This table gives formation energy, lattice parameter a and density for 7 crystals of the NiAs type. The values are not measured. They were calculated with PW91, using SIESTA 5.4.2. The mean atomic mass in the table is not a result of the calculations. It follows directly from the chemical formula.

\begin{tabular}{lrrrr}
\hline
crystal & mean atomic mass (u) & formation energy (eV/atom) & a (Å) & density (g/cm³) \\
\hline
SiC & 20.05 & 0.58 & 2.89 & 3.84 \\
NbP & 61.94 & -0.98 & 3.33 & 6.38 \\
LiAg & 57.41 & -0.18 & 2.95 & 5.74 \\
PdSi & 67.25 & -0.35 & 3.60 & 6.95 \\
HfSi & 103.29 & -0.46 & 3.74 & 8.51 \\
NiAs & 66.81 & -0.20 & 3.66 & 7.52 \\
CoAs & 66.93 & -0.14 & 3.58 & 7.92 \\
\hline
\end{tabular}

Of all crystals in the table, HfSi has the largest lattice parameter a and SiC the smallest. The table shows a tendency for the lattice parameter a to increase with the mean atomic mass. Some crystals do not fit this tendency. The tendency does not hold for PdSi and NiAs. For PdSi, the mean atomic mass is 67.25 u and the lattice parameter a is 3.60 Å. For NiAs, they are 66.81 u and 3.66 Å. So PdSi has the higher mean atomic mass but the smaller lattice parameter a.